### Computed band gap and Poisson's ratio for crystals of three elements

Below are calculated values for 21 crystals of three elements. The table gives the band gap and Poisson's ratio, computed with PBE+D3(BJ) in VASP.

\begin{tabular}{lrrr}
\hline
crystal & structure & band gap (eV) & Poisson's ratio \\
\hline
AgAuS & Cmcm & 0.47 & 0.3592 \\
HfSiO & P4/nmm & 0.00 & 0.2387 \\
Bi4Te3Se3 & R-3m & 0.20 & 0.2519 \\
BiSbSe3 & R3m & 0.00 & 0.2401 \\
Mg3CdO4 & P-43m & 2.10 & 0.3570 \\
KNbCl6 & F-43m & 2.06 & 0.3284 \\
ScInO3 & P3m1 & 1.17 & 0.3739 \\
HfSnTe4 & P-3m1 & 0.00 & 0.3003 \\
Sb4Se3S3 & P2/m & 0.00 & 0.2311 \\
TaBiCl8 & P2 & 2.31 & 0.3004 \\
Zn2PI & P3m1 & 0.81 & 0.3264 \\
SnTeSe & P3m1 & 0.00 & 0.4348 \\
In2SeS & P2\_1/m & 0.67 & 0.2678 \\
ReTeS & P-3m1 & 0.00 & 0.3655 \\
Tl2BiSb & P4/mmm & 0.00 & 0.3194 \\
NaMgF3 & cubic perovskite & 6.06 & 0.2495 \\
Be2Br3Cl & Cm & 5.51 & 0.2422 \\
Sb2Te2Se & R3m & 0.19 & 0.2413 \\
Be2SbI & P3m1 & 0.25 & 0.1961 \\
LiMgF3 & cubic perovskite & 5.96 & 0.2661 \\
Mg2CdCl6 & P-31m & 4.22 & 0.2794 \\
\hline
\end{tabular}

- The data give no clear trend between the band gap and the Poisson's ratio.
- Of the crystals in the table, 5 contain antimony. They average 0.2456 in Poisson's ratio. The remaining crystals average 0.3088.
- The Poisson's ratio is highest for SnTeSe (0.4348) and lowest for Be2SbI (0.1961).

Measured band gaps are usually larger than those calculated with PBE+D3(BJ).